Calculated lattice parameter b, density of states near the Fermi level and lattice parameter a of crystals of space group Pmc2_1

The table lists the lattice parameter b, density of states near the Fermi level and lattice parameter a of 7 crystals of space group Pmc2_1. All values were calculated with PBEsol in the unnamed plane-wave code.

| crystal | b (Å) | DOS within 0.2 eV of the Fermi level (states/eV per atom) | a (Å) |
|---|---|---|---|
| TiAl2Rh | 5.3674 | 0.84 | 4.3357 |
| ZrPdSi2 | 4.9235 | 0.37 | 3.7485 |
| TiPdSi2 | 4.7561 | 0.43 | 3.7279 |
| HfPdSi2 | 4.9251 | 0.36 | 3.6607 |
| PtIrSi2 | 6.0199 | 0.14 | 3.5400 |
| CoNiSiGe | 5.7793 | 0.36 | 3.2464 |
| Ti2SiC | 4.6836 | 0.26 | 3.1662 |

In most cases, a higher density of states near the Fermi level goes with a larger lattice parameter a. TiPdSi2 and ZrPdSi2 go against this trend. The density of states near the Fermi level of TiPdSi2 is higher (0.43 states/eV per atom against 0.37 states/eV per atom). Yet its lattice parameter a is smaller: 3.7279 Å against 3.7485 Å. The density of states near the Fermi level is highest for TiAl2Rh, at 0.84 states/eV per atom, and lowest for PtIrSi2, at 0.14 states/eV per atom. The mean density of states near the Fermi level is 0.51 states/eV per atom among the 3 crystals that contain titanium and 0.31 states/eV per atom among the remaining ones. Consider TiPdSi2 0.43 states/eV per atom, ZrPdSi2 0.37 states/eV per atom, HfPdSi2 0.36 states/eV per atom. Here one element is replaced by the next one down its group. Each step lowers the density of states near the Fermi level.